**Computed density of states near the Fermi level and Fermi velocity, crystals of space group Immm**

Calculations with r2SCAN in GPAW 26.7.0 gave the density of states near the Fermi level and Fermi velocity shown below for 6 crystals of space group Immm. Structures: relaxed in advance with PBE, not with the method used for these values. Mean atomic mass is derived from the formula, not from the calculations.

```
crystal  mean atomic mass (u)  DOS within 0.2 eV of the Fermi level (states/eV per atom)  mean Fermi velocity (×10⁵ m/s)
Al2Ga                      41                                                      0.369                          14.232
CdAg2                     109                                                      0.287                          13.597
Cu2Pt                     107                                                      0.381                           6.904
ZrTaGe2                   104                                                      0.416                           6.320
ZrWGe2                    105                                                      0.482                           6.220
TiTaSi2                    71                                                      0.432                           5.808
```

Most crystals with a higher Fermi velocity show a lower density of states near the Fermi level. Al2Ga departs from the tendency relative to CdAg2: a higher Fermi velocity (14.232 ×10⁵ m/s against 13.597 ×10⁵ m/s) with a higher density of states near the Fermi level (0.369 states/eV per atom against 0.287 states/eV per atom). Al2Ga has the highest Fermi velocity in the table, 14.232 ×10⁵ m/s, and TiTaSi2 the lowest, 5.808 ×10⁵ m/s.